We calculated lattice parameter c and density for 13 crystals of space group C2/c that contain nitrogen with PBE, running VASP 6.6.1. The values follow.

| crystal | c (Å) | density (g/cm³) |
|---|---|---|
| HfNb3N4 | 6.307 | 9.74 |
| Y3InN4 | 5.963 | 6.33 |
| Y2InN3 | 5.956 | 6.50 |
| Y2C2N4O | 5.873 | 4.20 |
| Zr2HfCN2 | 5.644 | 9.03 |
| Sc3InN4 | 5.601 | 5.33 |
| Zr2NbN3 | 5.526 | 7.52 |
| Hf3NbN4 | 5.506 | 12.39 |
| Sc3AlInN5 | 5.497 | 5.12 |
| Sc2GaN3 | 5.451 | 5.06 |
| Sc2AlN3 | 5.359 | 4.14 |
| HfTi2N3 | 5.344 | 8.43 |
| HfTiVN3 | 5.295 | 8.69 |

Knowing the density of a crystal here says little about its lattice parameter c. For the 3 crystals that contain yttrium, the lattice parameter c averages 5.931 Å. The remaining crystals average 5.553 Å.

Calculations of this kind do not establish that all of these crystals can be made. Some exist only on paper.